Point defects in crystals that contain germanium: calculated maximum gap near the Fermi level, defect formation energy and maximum shift of a host atom

The table below summarises the maximum gap near the Fermi level, defect formation energy and maximum shift of a host atom of 7 point defects in crystals that contain germanium. All values were obtained from PBEsol calculations performed in the unnamed code.

```
crystal,crystal structure,defect,max. gap near the Fermi level (eV),defect formation energy (eV),max. shift of a host atom (Å)
ScGaSiGeO7,P1,"O vacancy (site 5 of 7), cell of 32 atoms",3.372,3.727,0.63
LiGe2N3,Cmc2_1,"Li interstitial, cell of 37 atoms",2.802,1.924,0.78
Al2Ga2GeO8,C2/m,"O interstitial, cell of 40 atoms",2.758,2.408,0.58
SiGe5N8,Pm,"Ge interstitial, cell of 29 atoms",1.631,4.425,0.46
Hf3Ge3N8,Imm2,"Ge vacancy (5-fold site), cell of 27 atoms",1.161,3.458,0.76
CsGeBr3,R3m,"Br interstitial, cell of 36 atoms",0.939,0.253,1.60
MgCoGeO4,Imma,"O vacancy (next to 1 Co, 1 Ge and 2 Mg), cell of 27 atoms",0.221,4.666,0.18
```

Comparison of the maximum gap near the Fermi level with the maximum shift of a host atom reveals no consistent trend across these crystals. The O vacancy in ScGaSiGeO7 shows the largest maximum gap near the Fermi level of the set (3.372 eV). At the other end lies the O vacancy in MgCoGeO4, with 0.221 eV.

Defect energies are given for neutral defects, taking the pure elements as the reservoirs for exchanged atoms.